# A table of volume per atom and Young's modulus for crystals that contain arsenic

For 12 crystals that contain arsenic the table gives volume per atom and Young's modulus, each value calculated at the SevenNet-0 level with SevenNet.

```
crystal	structure	volume per atom (Å³)	Young's modulus (GPa)
Mg2Ge2AsP3	C2	23.29	51.95
BaNi2GeAs	C2/m	20.29	51.79
Nb4AsP3	C2	16.70	165.84
CaMgAsBr	Pmm2	32.87	27.70
Al6Sb5As	P3m1	29.06	50.91
Nb4As3P	P1	17.56	135.98
Mg6As3P	R-3m	23.58	76.11
Al6Sb2AsP3	Pm	23.76	73.22
Al3GaSb2As2	Pm	26.54	56.09
CeNiAs	P6_3/mmc	19.36	74.07
Al2Ga5As6P	R3m	23.24	75.99
Al3BAs2P2	Pmm2	19.43	93.37
```

If you run down the column, CaMgAsBr has the largest volume per atom at 32.87 Å³, and Nb4AsP3 has the smallest at 16.70 Å³. Looking across the table, a higher Young's modulus tends to come with a smaller volume per atom. The tendency does not hold for every pair. Mg6As3P has the higher Young's modulus (76.11 GPa against 51.79 GPa for BaNi2GeAs), yet its volume per atom of 23.58 Å³ is larger than that of BaNi2GeAs, at 20.29 Å³. Comparing Al6Sb2AsP3 with Mg2Ge2AsP3 gives another case that breaks the pattern, since Al6Sb2AsP3 has the higher Young's modulus, 73.22 GPa compared with 51.95 GPa, and yet its volume per atom of 23.76 Å³ is larger than the 23.29 Å³ of Mg2Ge2AsP3. The 3 crystals that contain magnesium have a mean volume per atom of 26.58 Å³, while the others average 21.77 Å³. With Young's moduli of 51.79 GPa and 50.91 GPa, BaNi2GeAs and Al6Sb5As are practically level, while their volumes per atom, 20.29 Å³ and 29.06 Å³, differ clearly.